### Results for sheets that contain vanadium: density of states near the Fermi level and maximum atomic spin moment

Every value in the table below is a calculated one: FLEUR MaX-R8.1 was used with PBE to obtain the density of states near the Fermi level and maximum atomic spin moment of 9 sheets that contain vanadium.

<table>
<tr><th>crystal</th><th>DOS within 0.2 eV of the Fermi level (states/eV per atom)</th><th>max. spin moment of an atom (μB)</th></tr>
<tr><td>VWSe4</td><td>0.6</td><td>0.00</td></tr>
<tr><td>VO2</td><td>0.5</td><td>0.51</td></tr>
<tr><td>VSnS4</td><td>0.4</td><td>0.79</td></tr>
<tr><td>Hf2VS6</td><td>0.5</td><td>0.99</td></tr>
<tr><td>VPt2S6</td><td>0.4</td><td>1.02</td></tr>
<tr><td>ZrVSe2S2</td><td>0.5</td><td>1.09</td></tr>
<tr><td>HfVSe2S2</td><td>0.5</td><td>1.12</td></tr>
<tr><td>VPt2Se6</td><td>0.6</td><td>1.21</td></tr>
<tr><td>VPt2Te6</td><td>0.5</td><td>1.57</td></tr>
</table>

The density of states near the Fermi level and the maximum atomic spin moment seem to vary independently in this set of crystals, with no clear pattern linking them. The maximum atomic spin moment ranges from 0.00 μB for VWSe4 up to 1.57 μB for VPt2Te6. Averaged over the 3 crystals that contain platinum, the maximum atomic spin moment is 1.27 μB. For the remaining crystals the average is 0.75 μB.